# Comparison of distance to the site's neighbours and change in volume per atom across point defects in crystals that contain sulfur

Each row gives the calculated distance to the site's neighbours and change in volume per atom for one of 10 point defects in crystals that contain sulfur. The calculations used PBE, run in GPAW.

<table>
<tr><th>crystal</th><th>crystal structure</th><th>defect</th><th>mean distance to neighbours (Å)</th><th>change in volume (%)</th></tr>
<tr><td>Pb6Se5S</td><td>C2/m</td><td>20% P</td><td>2.934</td><td>−3.3</td></tr>
<tr><td>In2CS</td><td>R3m</td><td>Zn-doped, cell of 28 atoms</td><td>2.012</td><td>−2.2</td></tr>
<tr><td>Hg3Te2S</td><td>P3m1</td><td>V-doped, cell of 24 atoms</td><td>2.663</td><td>−1.4</td></tr>
<tr><td>Ti3SeS2</td><td>P-6m2</td><td>8.33% V</td><td>2.509</td><td>−0.8</td></tr>
<tr><td>ZnCdSeS</td><td>R3m</td><td>25% P</td><td>2.400</td><td>−0.5</td></tr>
<tr><td>Hf2S</td><td>P6_3/mmc</td><td>Cl-doped, cell of 24 atoms</td><td>2.699</td><td>0.1</td></tr>
<tr><td>GaInS3</td><td>R32</td><td>Zn-doped, cell of 30 atoms</td><td>2.573</td><td>0.2</td></tr>
<tr><td>InCuTeS</td><td>I2_12_12_1</td><td>12.5% Sn</td><td>2.791</td><td>0.8</td></tr>
<tr><td>Pb2TeS</td><td>R-3m</td><td>14.3% Se, −1.5% biaxial strain in the (0001) plane</td><td>3.089</td><td>1.0</td></tr>
<tr><td>MgZn3S4</td><td>Pmm2</td><td>25% P, +3% biaxial strain in the (001) plane</td><td>2.479</td><td>1.9</td></tr>
</table>

The change in volume per atom and the distance to the site's neighbours show no evident connection here. Pb2TeS with 14.3% Se shows the largest distance to the site's neighbours of the set, 3.089 Å, and Zn-doped In2CS the smallest, 2.012 Å.